## Calculated surface energy and mean nearest-neighbour distance of films that contain oxygen

The following table covers 15 films that contain oxygen. Their surface energy and mean nearest-neighbour distance are not measured values but results of SevenNet-0+D3(BJ) calculations that I carried out with SevenNet 0.13.0.

\begin{tabular}{lrrrr}
\hline
crystal & crystal structure & film & surface energy (J/m²) & mean nearest-neighbour distance (Å) \\
\hline
Sr3Ca2O5(010) & C2/m & 5.2 Å & 1.574 & 2.362 \\
NaYSO(11-20) & P3m1 & 6.4 Å & 0.586 & 2.204 \\
ZrO2(101) & P4\_2/nmc & 5.9 Å & 1.240 & 2.115 \\
Mg2ZnO3(001) & Immm & 9.1 Å & 2.507 & 2.049 \\
ZrHfO4(010) & P2\_1/c & 9.7 Å & 1.482 & 2.016 \\
SnO2(0001) & P3\_121 & 10.4 Å & 0.880 & 1.956 \\
TiO2(001) & I4\_1/amd & 14.2 Å & 1.336 & 1.943 \\
Ta2O5(010) & Cmmm & 13.0 Å & 0.849 & 1.938 \\
MgO(10-10) & wurtzite & 5.7 Å & 1.565 & 1.895 \\
Nb2O5(010) & Pmmn & 12.9 Å & 0.826 & 1.884 \\
HfSiO4(100) & I-4m2 & 5.6 Å & 0.812 & 1.771 \\
V2O5(010) & Pmmn & 5.8 Å & 0.721 & 1.722 \\
SiGeO4(100) & Pmn2\_1 & 4.2 Å & 2.163 & 1.696 \\
MgSiO3(001) & C2/m & 5.6 Å & 1.488 & 1.695 \\
SiO2(100) & P4\_12\_12 & 7.6 Å & 0.792 & 1.626 \\
\hline
\end{tabular}

Among these crystals, the mean nearest-neighbour distance reaches its maximum of 2.362 Å for Sr3Ca2O5(010) and its minimum of 1.626 Å for SiO2(100). Across this set, the surface energy gives no reliable indication of the mean nearest-neighbour distance.